Crystals of 5 elements: bulk modulus and shear modulus

For this exercise, 12 crystals of 5 elements were calculated with MACE-MPA-0+D3(BJ) in MACE 0.3.16, and the table gives their bulk modulus and shear modulus.

```
crystal         structure  bulk modulus (GPa)  shear modulus (GPa)
Zn3Al2GaTl3O12         Cm                 150                 46.1
Ba4ZrTiSn2O12      I4/mmm                 147                 88.2
BaSrZrSnO6           P4mm                 146                 84.7
Mg2Zn4Ga3InO12         Pm                 145                 40.4
Na4Zn2GeSnO8          P-1                 110                 63.3
Sr4MgZnB4O12         C2/m                 108                 52.0
Ga2In8As8PN            C2                  63                 21.8
Bi4Sb4Te5SeS6          Pm                  35                 17.1
Rb2Ag2SiGeO6           C2                  30                 18.5
Al6In2Te2Se3S3       P3m1                  29                 16.4
BaCSIN             P2_1/m                  28                 10.5
Ga3In9TeSe9S2        P31m                  27                 15.1
```

- The highest shear modulus in the table is that of Ba4ZrTiSn2O12, at 88.2 GPa. At the other end stands BaCSIN, with 10.5 GPa.
- As a rule, the bulk modulus and the shear modulus rise together here, although the rule need not hold for every pair.
- Not every pair follows this. Although Zn3Al2GaTl3O12 has a higher bulk modulus than BaSrZrSnO6 (150 GPa against 146 GPa), its shear modulus is lower (46.1 GPa against 84.7 GPa).
- Another exception is found when we compare Mg2Zn4Ga3InO12 with Sr4MgZnB4O12. The bulk modulus of Mg2Zn4Ga3InO12 is higher, 145 GPa against 108 GPa, but its shear modulus is lower: 40.4 GPa for Mg2Zn4Ga3InO12 and 52.0 GPa for Sr4MgZnB4O12.
- If we separate the 3 crystals that contain tin from the rest, the mean shear modulus is 78.7 GPa for the first group and 26.4 GPa for the second.